Calculated shear modulus and mean nearest-neighbour distance of crystals that contain copper

This table gives shear modulus and mean nearest-neighbour distance for 8 crystals that contain copper. The values are not measured. They were calculated with r2SCAN+D4, using the unnamed code.

| crystal | shear modulus (GPa) | mean nearest-neighbour distance (Å) |
|---|---|---|
| CuBr (zinc blende) | 10.9 | 2.44 |
| CuAg3Br4 (P-43m) | 1.7 | 2.53 |
| CuAgBr2 (P-4m2) | 2.4 | 2.50 |
| CuInS2 (P6_3/mmc) | 13.8 | 2.24 |
| GaInCu2O4 (P-6m2) | 47.0 | 1.90 |
| InCuO2 (P6_3/mmc) | 39.4 | 1.91 |
| Cu3AgBr4 (P-43m) | 5.0 | 2.48 |
| InCuSe2 (P6_3/mmc) | 9.3 | 2.36 |

The table shows a tendency for the mean nearest-neighbour distance to decrease as the shear modulus increases. Some crystals do not fit this tendency. Compare CuBr and InCuSe2. CuBr has the higher shear modulus, 10.9 GPa against 9.3 GPa. Its mean nearest-neighbour distance, however, is larger: 2.44 Å against 2.36 Å.